### Point defects in crystals that contain silicon: maximum shift of a host atom, gap between filled and empty levels and defect formation energy

For 12 point defects in crystals that contain silicon, we calculated maximum shift of a host atom, gap between filled and empty levels and defect formation energy with PBEsol in Quantum ESPRESSO. The results are in the table.

| crystal | crystal structure | defect | max. shift of a host atom (Å) | gap between filled and empty levels (eV) | defect formation energy (eV) |
|---|---|---|---|---|---|
| ZrSiO4 | Imm2 | O vacancy (site 2 of 4), cell of 35 atoms | 0.3 | 4.383 | 5.4 |
| Si3GeO8 | Cmmm | Ge-on-Si antisite (site 2 of 2), cell of 24 atoms | 0.1 | 3.785 | 3.4 |
| ZrSi3O8 | P3 | O vacancy (site 4 of 4), cell of 35 atoms | 0.3 | 3.343 | 5.9 |
| HfTiSi2O8 | P3 | O vacancy (site 4 of 4), cell of 35 atoms | 0.4 | 2.598 | 5.7 |
| Si2GeSnO8 | Cmm2 | O vacancy (next to 1 Ge and 2 Si), cell of 23 atoms | 0.5 | 2.124 | 4.6 |
| TiSi3O8 | C2/m | O vacancy (site 3 of 3), cell of 35 atoms | 0.1 | 0.733 | 6.1 |
| SiO2 | C2 | Si vacancy (site 1 of 2), cell of 35 atoms | 0.9 | 0.504 | 5.3 |
| Si5PbC6 | P3m1 | Si-on-C antisite (site 2 of 6), cell of 36 atoms | 0.3 | 0.102 | 2.8 |
| Si | Cmcm | H interstitial, +1% biaxial strain in the (11-20) plane, cell of 33 atoms | 0.4 | 0.000 | 1.3 |
| BaTiSi3O9 | P-6c2 | Li interstitial, cell of 29 atoms | 0.2 | 0.000 | 0.0 |
| Si3Ge4 | R3m | Ge vacancy (site 6 of 8), cell of 41 atoms | 2.2 | 0.000 | 2.2 |
| Co4Si3Ge | R3 | H interstitial, cell of 33 atoms | 0.1 | 0.000 | 0.6 |

Where the gap between filled and empty levels is larger, the defect formation energy is usually higher too. Not all crystals follow this. The Ge-on-Si antisite in Si3GeO8 has a larger gap between filled and empty levels than the O vacancy in TiSi3O8, 3.785 eV against 0.733 eV. Its defect formation energy, 3.4 eV, is still lower than the 6.1 eV of the O vacancy in TiSi3O8. The O vacancy in ZrSiO4 and the O vacancy in ZrSi3O8 break the trend too. The gap between filled and empty levels is 4.383 eV for the O vacancy in ZrSiO4 and 3.343 eV for the O vacancy in ZrSi3O8, so it is larger for the O vacancy in ZrSiO4. The defect formation energy is 5.4 eV for the O vacancy in ZrSiO4 and 5.9 eV for the O vacancy in ZrSi3O8, so the O vacancy in ZrSiO4's defect formation energy is lower. The highest defect formation energy is found for the O vacancy in TiSi3O8 (6.1 eV), the lowest defect formation energy for the Li interstitial in BaTiSi3O9 (0.0 eV). Crystals that contain oxygen (8 of them) average 4.5 eV in defect formation energy, the rest 1.7 eV.

The defects are neutral. Their energies are for atoms exchanged with the pure elements.